**Results for crystals that contain germanium: band gaps**

Calculated quantities: band gaps. Set: 12 crystals that contain germanium. Method: r2SCANh. Program: VASP. Atomic positions and cell parameters were taken from a preceding PBEsol relaxation. The mean atomic mass is not a calculated result. It follows directly from the chemical formula.

| crystal | structure | mean atomic mass (u) | band gap (eV) |
|---|---|---|---|
| MgGeSb2 | Pna2_1 | 85.11 | 1.125 |
| Si2GeSn | Cm | 61.88 | 0.976 |
| MgGeAs2 | I-42d | 61.69 | 1.635 |
| SiGe3 | Pmn2_1 | 61.49 | 0.833 |
| Si6Ge5Sn | P31m | 54.20 | 1.068 |
| HfGeO4 | P-42_1m | 52.52 | 4.156 |
| HfGeO4 | P-4m2 | 52.52 | 2.393 |
| SiGe | wurtzite | 50.36 | 1.115 |
| Mg2GeSnN4 | Pc | 37.00 | 2.986 |
| GeO2 | P3_221 | 34.88 | 5.053 |
| Mg4SiGeSn2N8 | P1 | 34.21 | 3.354 |
| MgGeN2 | I-42d | 31.24 | 3.849 |

Band gap ranges from 0.833 eV for SiGe3 to 5.053 eV for GeO2. A larger band gap is mostly accompanied by a lower mean atomic mass. Compare MgGeSb2 (band gap 1.125 eV, mean atomic mass 85.11 u) with SiGe3 (band gap 0.833 eV, mean atomic mass 61.49 u). Here the crystal with the larger band gap has the higher mean atomic mass.